Surface energy and mean nearest-neighbour distance across films with (001) faces

Surface energy and mean nearest-neighbour distance, calculated with CHGNet 0.3.0 in the chgnet package, for 10 films with (001) faces. Values are below.

```
crystal,crystal structure,film,surface energy (J/m²),mean nearest-neighbour distance (Å)
CrB(001),Cmcm,15.9 Å,2.23,1.9628
GaP(001),rock salt,7.6 Å,0.16,2.5099
TiN(001),rock salt,19.1 Å,0.79,2.0886
In(001),I4/mmm,18.3 Å,0.11,3.2282
TiSi(001),Pnma,10.0 Å,1.47,2.4579
Cu(001),fcc,10.7 Å,1.02,2.5377
SiO2(001),rutile,4.0 Å,2.41,1.6676
InN(001),rock salt,9.3 Å,0.20,2.2701
YCrO3(001),Pnma,10.4 Å,1.12,2.0468
PbS(001),rock salt,9.0 Å,0.11,2.9240
```

Mean nearest-neighbour distance runs from 1.6676 Å for SiO2(001) up to 3.2282 Å for In(001). Where the surface energy is higher, the mean nearest-neighbour distance is mostly smaller. Not all pairs follow. For TiSi(001), surface energy is 1.47 J/m² and mean nearest-neighbour distance is 2.4579 Å. For TiN(001), surface energy is 0.79 J/m² and mean nearest-neighbour distance is 2.0886 Å. So the higher surface energy comes with the larger mean nearest-neighbour distance here.